Calculated densities of states near the Fermi level of crystals of three elements

Calculations with LDA in FLEUR gave the densities of states near the Fermi level of 10 crystals of three elements, which are listed in the table. Before these calculations, the structures were relaxed with r2SCAN+D3(BJ). The mean atomic mass column followed directly from each formula and was not calculated.

<table>
<tr><th>crystal</th><th>structure</th><th>DOS within 0.2 eV of the Fermi level (states/eV per atom)</th><th>mean atomic mass (u)</th></tr>
<tr><td>TaPt2Te6</td><td>C2/m</td><td>0.52</td><td>148.52</td></tr>
<tr><td>Pt2Se3S</td><td>Pm</td><td>0.16</td><td>109.86</td></tr>
<tr><td>AgAuS2</td><td>C2/m</td><td>0.13</td><td>92.24</td></tr>
<tr><td>Al2GeTe4</td><td>R-3m</td><td>0.46</td><td>91.00</td></tr>
<tr><td>NbMoSe4</td><td>Cm</td><td>0.60</td><td>84.12</td></tr>
<tr><td>HfTi2Se6</td><td>P-31m</td><td>0.29</td><td>83.12</td></tr>
<tr><td>ZrTiSe4</td><td>P2/m</td><td>0.22</td><td>75.83</td></tr>
<tr><td>ReMoS4</td><td>R3m</td><td>0.65</td><td>68.40</td></tr>
<tr><td>GeSeS</td><td>P2/m</td><td>0.15</td><td>61.22</td></tr>
<tr><td>NbBSe</td><td>R-3m</td><td>0.25</td><td>60.90</td></tr>
</table>

Across the entries, the mean atomic mass and the density of states near the Fermi level varied without a clear pattern between them.